Calculated minimum optical phonon frequency and transverse speed of sound of crystals of space group Pnma

All entries in the table come from PET-OMAD-S calculations in UPET 0.3.1 and give the minimum optical phonon frequency and transverse speed of sound of 15 crystals of space group Pnma.

| crystal | min. optical phonon at Γ (cm⁻¹) | transverse speed of sound (km/s) |
|---|---|---|
| TiNiSi | 150 | 4.2 |
| TiPdSi | 109 | 3.5 |
| MgAgN | 65 | 2.8 |
| Sc2PbTe4 | 22 | 1.8 |
| ZrNiSi | 125 | 3.7 |
| PbBr2 | 15 | 0.9 |
| CaF2 | 84 | 3.0 |
| TiO2 | 50 | 3.1 |
| LaSi | 82 | 2.4 |
| HfNiSi | 109 | 3.1 |
| ZrPdSi | 113 | 3.3 |
| TiSi | 172 | 4.7 |
| Ca2Si | 96 | 3.2 |
| TiB | 254 | 5.9 |
| Sr2Si | 65 | 2.5 |

Across the table, a higher transverse speed of sound and a higher minimum optical phonon frequency generally occur together. The trend does not hold for TiO2 and LaSi, among others: TiO2 has the higher transverse speed of sound of the two (3.1 km/s against 2.4 km/s) but a lower minimum optical phonon frequency (50 cm⁻¹ against 82 cm⁻¹).

Down the group, the transverse speed of sound values fall without interruption: TiNiSi 4.2 km/s, ZrNiSi 3.7 km/s, HfNiSi 3.1 km/s. The 5 crystals that contain titanium have a mean transverse speed of sound of 4.3 km/s, the others one of 2.7 km/s. Values of transverse speed of sound range from 0.9 km/s for PbBr2 to 5.9 km/s for TiB.